**Computed volume per atom, density and formation energy of selected crystals that contain cadmium**

For 18 crystals that contain cadmium, volume per atom, density and formation energy were computed at the PBEsol level using VASP 6.6.1 and are summarized in the table. Mean atomic masses are derived from the formulae and do not result from the calculations.

```
crystal             mean atomic mass (u)  volume per atom (Å³)  density (g/cm³)  formation energy (eV/atom)
Ba2MnCdO4 (P4/mmm)                    63                17.045              6.2                     −1.9948
MgZn3Cd2O6 (Pmmm)                     45                10.938              6.8                     −1.4386
Cs2CdSe2O6 (R-3m)                     57                18.436              5.2                     −1.3483
CdCu3Sn2O8 (Imm2)                     48                12.149              6.5                     −1.1045
CdBr2 (fluorite)                      91                27.035              5.6                     −0.7111
Zn3Cd5S8 (Cm)                         63                22.573              4.7                     −0.6779
SmCdPd (P-62m)                       123                22.236              9.2                     −0.6117
Cd3SeS2 (P3m1)                        80                25.912              5.1                     −0.5931
Cd2SeS (R3m)                          84                26.475              5.3                     −0.5821
MgCdHg3Se5 (Imm2)                    113                28.262              6.7                     −0.4661
BeCdTeSe (P3m1)                       82                24.974              5.5                     −0.3249
CdHg3Te4 (P-4m2)                     153                34.550              7.4                     −0.1973
LiCdSn (P6_3/mmc)                     79                22.001              6.0                     −0.1924
Rb5Cd2As3 (I4/mmm)                    88                32.225              4.5                     −0.1735
Cd3Pt3Sn2 (Pmm2)                     145                19.188             12.5                     −0.1580
CdNiTe2 (Cm)                         107                27.309              6.5                     −0.0881
Nb2Cd3As4 (P-43m)                     91                23.719              6.4                      0.0908
Zn3CdCu4Ag4 (Pmm2)                    83                15.529              8.9                      0.1453
```

In most cases the mean atomic mass is higher where the volume per atom is larger. Compared with Cd3Pt3Sn2, Cd2SeS has a larger volume per atom (26.475 Å³ against 19.188 Å³), while its mean atomic mass is lower (84 u against 145 u). Averaged over the 4 crystals that contain oxygen, the volume per atom is 14.642 Å³. The other crystals average 25.142 Å³. The volume per atom ranges from 10.938 Å³ for MgZn3Cd2O6 to 34.550 Å³ for CdHg3Te4.